**Computed defect formation energy, outward shift of the neighbours and maximum shift of a host atom for a set of point defects in crystals that contain antimony**

The table lists the defect formation energy, outward shift of the neighbours and maximum shift of a host atom of 10 point defects in crystals that contain antimony, calculated with PBEsol in GPAW 26.7.0.

```
crystal     crystal structure                                                              defect  defect formation energy (eV)  mean outward shift of neighbours (Å)  max. shift of a host atom (Å)
SnSb2Te2S2                  –            S-on-Te antisite (next to 3 Sb), sheet, cell of 28 atoms                        -0.227                                -0.050                           0.06
BiSbTe3                     –  Sb-on-Te antisite (next to 4 Bi and 2 Sb), sheet, cell of 20 atoms                         1.187                                -0.059                           0.07
NbFeSb           half-Heusler                                        Fe vacancy, cell of 23 atoms                         3.035                                -0.053                           0.10
BiSbSe3                     –           Bi-on-Se antisite (next to 3 Bi), sheet, cell of 35 atoms                         1.464                                -0.051                           0.12
BiSb3Te6                    –            Sb-on-Te antisite (site 2 of 6), sheet, cell of 20 atoms                         0.865                                -0.081                           0.12
SnBiSbS4                    –                          Bi-on-Sb antisite, sheet, cell of 28 atoms                        -0.325                                 0.054                           0.12
Al2SbP                  P-4m2                                 Al-on-Sb antisite, cell of 32 atoms                         2.439                                -0.050                           0.19
GeBiSbTe4                   –                                 Ge vacancy, sheet, cell of 27 atoms                         1.557                                -0.252                           0.27
Al3GaBiSb3               Pmm2                                 Sb-on-Ga antisite, cell of 32 atoms                         1.669                                 0.257                           0.27
GaSb                 wurtzite                                        Ga vacancy, cell of 35 atoms                         1.602                                -0.317                           0.42
```

The outward shift of the neighbours and the maximum shift of a host atom do not appear to be related in any consistent way here. The largest outward shift of the neighbours here belongs to the Sb-on-Ga antisite in Al3GaBiSb3 (0.257 Å), and the smallest to the Ga vacancy in GaSb (-0.317 Å). These are neutral defects, with energies calculated for atoms exchanged with the pure elements.